# Comparison of crystals of space group P3m1 by density of states near the Fermi level and Fermi velocity

Listed are 9 crystals of space group P3m1 together with their density of states near the Fermi level and Fermi velocity. The numbers come from calculations with RPBE, run in GPAW 26.7.0. The geometries used here come from an earlier relaxation with PBE, not with the method that produced the tabulated values. Unlike the other columns, the mean atomic mass comes from the formula alone and needs no calculation.

| crystal | DOS within 0.2 eV of the Fermi level (states/eV per atom) | mean atomic mass (u) | mean Fermi velocity (×10⁵ m/s) |
|---|---|---|---|
| TaCdSb2 | 0.885 | 134.2 | 1.63 |
| AlCo2Cu | 0.827 | 52.1 | 2.74 |
| InCo2Cu | 0.806 | 74.1 | 2.94 |
| HfMoC | 0.632 | 95.5 | 2.08 |
| NiPtAsI | 0.621 | 113.9 | 3.39 |
| TiMoC | 0.610 | 51.9 | 1.97 |
| Co2CuAg | 0.558 | 72.3 | 4.74 |
| GaInAsN | 0.295 | 68.4 | 3.98 |
| PtTeS | 0.259 | 118.2 | 4.39 |

The highest density of states near the Fermi level in the table belongs to TaCdSb2, at 0.885 states/eV per atom. At the other end, PtTeS has the lowest density of states near the Fermi level, at 0.259 states/eV per atom. The density of states near the Fermi level mostly runs against the Fermi velocity. Crystals whose Fermi velocity is higher generally show a lower density of states near the Fermi level. There are exceptions, InCo2Cu among them. Its Fermi velocity (2.94 ×10⁵ m/s) is higher than that of TiMoC (1.97 ×10⁵ m/s), while its density of states near the Fermi level (0.806 states/eV per atom) is higher than that of TiMoC (0.610 states/eV per atom).